# Table of volume per atom and density for crystals of space group Cmce

The table lists the calculated volume per atom and density of 7 crystals of space group Cmce, obtained with rev-vdW-DF2 in Quantum ESPRESSO. The mean atomic mass follows from the formula and is not a calculated result.

| crystal | volume per atom (Å³) | mean atomic mass (u) | density (g/cm³) |
|---|---|---|---|
| Cl | 25.82 | 35.45 | 2.280 |
| Se2C | 28.17 | 56.65 | 3.339 |
| Br | 30.76 | 79.90 | 4.314 |
| PbCl2 | 31.68 | 92.70 | 4.859 |
| I | 40.96 | 126.90 | 5.145 |
| PbBr2 | 36.22 | 122.34 | 5.609 |
| PbI2 | 43.16 | 153.67 | 5.912 |

The volume per atom is largest for PbI2 (43.16 Å³) and smallest for Cl (25.82 Å³). The ranking by volume per atom is identical to the ranking by mean atomic mass for every crystal in the table.